Calculated volume per atom and density of 13 crystals that contain strontium (PBE, VASP). Unlike the other columns, the mean atomic mass is taken from the formula.

| crystal | volume per atom (Å³) | density (g/cm³) | mean atomic mass (u) |
|---|---|---|---|
| SrTa (CsCl type) | 27.7 | 8.041 | 134 |
| SrTlW (P4/mmm) | 34.5 | 7.625 | 159 |
| SrZn2Tl2 (Cmmm) | 37.2 | 5.595 | 125 |
| SrVO3 (P4/mmm) | 11.6 | 5.360 | 37 |
| SrB2Te4 (I422) | 29.1 | 5.056 | 89 |
| SrCo2 (I4/mmm) | 22.7 | 5.013 | 68 |
| SrO (C2/m) | 17.5 | 4.908 | 52 |
| Sr2SnB6 (Fm-3m) | 14.2 | 4.669 | 40 |
| Sr3Ru (P6_3/mmc) | 39.3 | 3.842 | 91 |
| SrB (CsCl type) | 21.7 | 3.766 | 49 |
| Sr4O3 (Cm) | 26.8 | 3.526 | 57 |
| KSrBr3 (cubic perovskite) | 42.9 | 2.839 | 73 |
| SrVAlO4 (F-43m) | 19.7 | 2.760 | 33 |

A larger volume per atom tends to go with a higher mean atomic mass, with some exceptions. The trend does not hold for KSrBr3 and SrTa. KSrBr3 has the larger volume per atom, 42.9 Å³ against 27.7 Å³, but its mean atomic mass is lower, 73 u against 134 u. The tendency fails for Sr3Ru and SrTlW too: although the volume per atom of Sr3Ru (39.3 Å³) is larger than that of SrTlW (34.5 Å³), its mean atomic mass (91 u) is lower than that of SrTlW (159 u). The mean volume per atom is 18.9 Å³ among the 4 crystals that contain oxygen and 29.9 Å³ among the others.

With PBE, volumes usually come out a little above measured ones and densities a little below.